## A data brief on crystals that contain titanium: c-axis Drude plasma energy, longitudinal speed of sound and basal-plane product of resistivity and mean free path

This brief collects calculated values of c-axis Drude plasma energy, longitudinal speed of sound and basal-plane product of resistivity and mean free path for 16 crystals that contain titanium. All calculations were done with PBEsol in the unnamed code.

| crystal | c-axis Drude plasma energy (eV) | longitudinal speed of sound (km/s) | basal-plane product of resistivity and mean free path (×10⁻¹⁶ Ω m²) |
|---|---|---|---|
| TiNbN (P3m1) | 2.71 | 7.49 | 33.0 |
| TiWGe2 (P4mm) | 3.17 | 5.39 | 9.2 |
| Ti2Mo2CN (I-4m2) | 3.19 | 6.92 | 10.7 |
| Ti3AlCu2 (P4/mmm) | 3.44 | 6.02 | 7.4 |
| TiTa2CN2 (P-6m2) | 3.50 | 6.84 | 7.5 |
| TiAlCoCu (P4mm) | 3.64 | 6.29 | 9.6 |
| HfTi2N3 (I4/mmm) | 3.78 | 7.79 | 6.1 |
| TiAl2Rh (P4/mmm) | 3.94 | 6.52 | 8.6 |
| TiTaAg2 (P-6m2) | 4.12 | 4.32 | 10.5 |
| TiVMoC2 (R3m) | 4.18 | 8.09 | 13.9 |
| TiAl2Co (P4/mmm) | 4.59 | 7.35 | 9.6 |
| Ti2CuW (P4/mmm) | 4.63 | 5.04 | 7.8 |
| HfTi2CN2 (P-3m1) | 5.19 | 7.80 | 8.2 |
| TiAlNiRh (P4mm) | 5.34 | 6.05 | 12.3 |
| TiGaRu2 (P4/mmm) | 5.94 | 6.14 | 11.5 |
| HfTiN2 (P4/mmm) | 7.97 | 7.22 | 6.3 |

The basal-plane product of resistivity and mean free path does not follow the longitudinal speed of sound in any clear way across this set. A similar longitudinal speed of sound does not mean a similar basal-plane product of resistivity and mean free path. For TiNbN and TiAl2Co, the longitudinal speed of sound is 7.49 km/s and 7.35 km/s, while the basal-plane product of resistivity and mean free path is 33.0 ×10⁻¹⁶ Ω m² and 9.6 ×10⁻¹⁶ Ω m².